**Crystals that contain germanium: densities of states near the Fermi level**

For 11 crystals that contain germanium I have computed the densities of states near the Fermi level with LDA, using GPAW 26.7.0. The results are collected in the table below. Before these calculations, I relaxed the structures with a different method, PBE+D3(BJ). The mean atomic mass in the table is not a result of the calculations. It follows directly from the chemical formula.

```
crystal            mean atomic mass (u)  DOS within 0.2 eV of the Fermi level (states/eV per atom)
Al2GePbO6 (P-3m1)                  43.0                                                      0.114
GeSeS (P3m1)                       61.2                                                      0.212
GeSeS (P-3m1)                      61.2                                                      0.226
WGe2 (I4/mmm)                     109.7                                                      0.293
CoAg2GeO4 (P-3m1)                  51.4                                                      0.307
GeSe2 (CdI2 type)                  76.9                                                      0.329
GeSnTeSe3 (P3m1)                   92.6                                                      0.377
MgGeI2O2 (Pmm2)                    63.8                                                      0.378
Ge2TeSeS2 (P3m1)                   69.3                                                      0.422
VRhGe2Te6 (R3)                    106.5                                                      0.473
GePbI6 (P312)                     130.2                                                      0.832
```

Of the crystals in the table, GePbI6 has the highest density of states near the Fermi level, 0.832 states/eV per atom, and Al2GePbO6 the lowest, 0.114 states/eV per atom. There is a tendency, though not a strict one, for the density of states near the Fermi level to increase with the mean atomic mass. A counterexample: WGe2 (mean atomic mass 109.7 u, density of states near the Fermi level 0.293 states/eV per atom) and MgGeI2O2 (mean atomic mass 63.8 u, density of states near the Fermi level 0.378 states/eV per atom). The mean atomic mass of WGe2 is higher, yet its density of states near the Fermi level is lower. GeSnTeSe3 and Ge2TeSeS2 also run against the tendency: the mean atomic mass is 92.6 u for GeSnTeSe3 and 69.3 u for Ge2TeSeS2, yet the density of states near the Fermi level is 0.377 states/eV per atom for GeSnTeSe3 and 0.422 states/eV per atom for Ge2TeSeS2, so the density of states near the Fermi level of GeSnTeSe3 is lower.